Calculations with r2SCAN in VASP 6.6.1 provide the surface energy, mean nearest-neighbour distance and density of states near the Fermi level of 8 films with (0001) faces, which are set out in the table below.

\begin{tabular}{lrrrrr}
\hline
crystal & crystal structure & film & surface energy (J/m²) & mean nearest-neighbour distance (Å) & DOS within 0.2 eV of the Fermi level (states/eV per atom) \\
\hline
Ru(0001) & hcp & 8.6 Å & 2.82 & 2.5711 & 1.174 \\
TaGe2(0001) & P6\_222 & 9.0 Å & 1.90 & 2.5814 & 0.708 \\
Ni3Sn(0001) & P6\_3/mmc & 4.2 Å & 1.51 & 2.4734 & 1.560 \\
V3S4(0001) & P6\_3/m & 4.8 Å & 0.95 & 2.2599 & 0.623 \\
LiZn3(0001) & P6\_3/mmc & 4.3 Å & 0.84 & 2.6462 & 0.363 \\
La(0001) & hcp & 8.9 Å & 0.80 & 3.7116 & 2.170 \\
AgAu2(0001) & CdI2 type & 7.0 Å & 0.74 & 2.8926 & 0.279 \\
BaPb3(0001) & R-3m & 22.6 Å & 0.37 & 3.3742 & 0.455 \\
\hline
\end{tabular}

In most cases, a crystal whose mean nearest-neighbour distance is larger than that of another has the lower surface energy of the two, though some pairs depart from this pattern. An exception can be seen in Ru(0001) compared with V3S4(0001), since Ru(0001) has a larger mean nearest-neighbour distance (2.5711 Å as opposed to 2.2599 Å) but a higher surface energy (2.82 J/m² as opposed to 0.95 J/m²). Of all the crystals listed, La(0001) shows the largest mean nearest-neighbour distance (3.7116 Å), while the smallest mean nearest-neighbour distance belongs to V3S4(0001) (2.2599 Å).